### Properties of films with (11-20) faces: mean nearest-neighbour distance and work function

Calculations with PBEsol in Quantum ESPRESSO 7.5 supplied the mean nearest-neighbour distance and work function shown below for 12 films with (11-20) faces.

<table>
<tr><th>crystal</th><th>crystal structure</th><th>film</th><th>mean nearest-neighbour distance (Å)</th><th>work function (eV)</th></tr>
<tr><td>TaMoCN(11-20)</td><td>P-6m2</td><td>5.8 Å</td><td>2.0452</td><td>3.94</td></tr>
<tr><td>TaNbC2(11-20)</td><td>P-6m2</td><td>3.7 Å</td><td>2.0520</td><td>3.99</td></tr>
<tr><td>HfMoN2(11-20)</td><td>P-6m2</td><td>6.0 Å</td><td>2.0629</td><td>3.99</td></tr>
<tr><td>TiO(11-20)</td><td>WC type</td><td>8.4 Å</td><td>2.0648</td><td>3.83</td></tr>
<tr><td>WN(11-20)</td><td>WC type</td><td>7.1 Å</td><td>2.1223</td><td>4.61</td></tr>
<tr><td>Co2NiSi6(11-20)</td><td>P-3m1</td><td>3.8 Å</td><td>2.2713</td><td>4.78</td></tr>
<tr><td>CoNiIrSi6(11-20)</td><td>P3m1</td><td>7.7 Å</td><td>2.3009</td><td>4.92</td></tr>
<tr><td>Hf5Se3O2(11-20)</td><td>–</td><td>9 Å, O at the surface</td><td>2.3889</td><td>4.31</td></tr>
<tr><td>CoAg(11-20)</td><td>WC type</td><td>5.3 Å</td><td>2.4048</td><td>4.41</td></tr>
<tr><td>PtRu(11-20)</td><td>WC type</td><td>9.6 Å</td><td>2.5899</td><td>5.01</td></tr>
<tr><td>SrAl2InSb(11-20)</td><td>P3m1</td><td>9.0 Å</td><td>2.8717</td><td>3.30</td></tr>
<tr><td>Li5Mg(11-20)</td><td>P-6m2</td><td>6.1 Å</td><td>2.9615</td><td>3.03</td></tr>
</table>

The mean nearest-neighbour distance ranges from 2.0452 Å for TaMoCN(11-20) to 2.9615 Å for Li5Mg(11-20). Across the table, the work function does not follow the mean nearest-neighbour distance in any evident way.